I ran PBEsol calculations in the unnamed code for 13 point defects in crystals that contain copper, and the table gives the resulting distance to the site's neighbours and substitution energy.

| crystal | crystal structure | defect | mean distance to neighbours (Å) | substitution energy (eV) |
|---|---|---|---|---|
| GaCuHg2Se4 | I-42m | Cd-doped, cell of 32 atoms | 2.6268 | -0.690 |
| In2CuAsSe2 | I-4m2 | Br-doped, cell of 30 atoms | 2.8282 | 0.536 |
| Cu2GeTeS2 | Imm2 | As-doped, cell of 30 atoms | 2.3553 | 1.150 |
| NiCuPd4Sn2 | Pmmm | Zn-doped, cell of 32 atoms | 2.7446 | 0.291 |
| NbCu3S4 | P-43m | Ir-doped, cell of 32 atoms | 2.2484 | 4.887 |
| InCuSiSe4 | I-4 | Al-doped, cell of 35 atoms | 2.4002 | -0.319 |
| AlCu3Pt4 | I4/mmm | Au-doped, cell of 32 atoms | 2.7034 | 0.371 |
| NiCu | P4/mmm | Zn-doped, cell of 32 atoms | 2.4929 | -0.647 |
| CuAgHgSiSe4 | I-4 | Bi-doped, cell of 32 atoms | 2.8512 | 0.724 |
| MnCuO2 | C2/m | Mg-doped, cell of 36 atoms | 2.0371 | -2.847 |
| CuAu5Sn6 | C2/m | Ag-doped, cell of 36 atoms | 2.8202 | 0.400 |
| ZnCuS2 | P3m1 | Sb-doped, +2% biaxial strain in the (0001) plane, cell of 36 atoms | 2.4794 | -0.558 |
| Ga2CuAsSe2 | I-4m2 | Br-doped, cell of 30 atoms | 2.6366 | 0.850 |

Across these crystals, knowing the distance to the site's neighbours told little about the substitution energy. In terms of substitution energy, Ir-doped NbCu3S4 was at the top with 4.887 eV and Mg-doped MnCuO2 at the bottom with -2.847 eV. I split the table into the 3 crystals that contain sulfur and the remainder. The mean substitution energy was 1.826 eV for the first group and -0.133 eV for the second. For the defect energies, the defects were neutral and atoms were exchanged with the pure elements.